## Results for films that contain platinum: surface energy and mean nearest-neighbour distance

The table below lists 13 films that contain platinum with their surface energy and mean nearest-neighbour distance. All values were calculated with PET-OMat-S in UPET.

| crystal | crystal structure | film | surface energy (J/m²) | mean nearest-neighbour distance (Å) |
|---|---|---|---|---|
| PtO(101) | P4_2/mmc | 5.3 Å | 0.68 | 1.9117 |
| NiPtSi2(100) | Pmn2_1 | 6.9 Å | 1.50 | 2.3165 |
| Pd5PtSi3(010) | Amm2 | 5.6 Å | 1.40 | 2.4019 |
| Pt2Si(10-10) | P-62m | 11.2 Å | 1.37 | 2.4245 |
| PdPt5Si3(100) | C2 | 6.1 Å | 1.30 | 2.4459 |
| Fe2CoPt(010) | Immm | 6.4 Å | 1.90 | 2.4730 |
| NiPtRu2(11-20) | P3m1 | 6.7 Å | 2.58 | 2.5328 |
| ZrPtSi(010) | Pnma | 7.8 Å | 2.14 | 2.5381 |
| CoNi3Pt2(100) | C2/m | 19.2 Å | 1.42 | 2.5384 |
| FePt(110) | P4/mmm | 5.7 Å | 2.21 | 2.6314 |
| AgPt(11-20) | WC type | 8.4 Å | 1.37 | 2.7161 |
| PtBi(11-20) | NiAs type | 6.5 Å | 0.52 | 2.8023 |
| Hf4CdPt(100) | C2/m | 11.3 Å | 2.09 | 2.8236 |

NiPtRu2(11-20) has the highest surface energy of all entries (2.58 J/m²), while PtBi(11-20) has the lowest (0.52 J/m²). If you sort the crystals by mean nearest-neighbour distance, the surface energy does not rise or fall in any clear pattern. NiPtRu2(11-20) and CoNi3Pt2(100) have nearly the same mean nearest-neighbour distance (2.5328 Å and 2.5384 Å), but clearly different values of the surface energy: 2.58 J/m² and 1.42 J/m².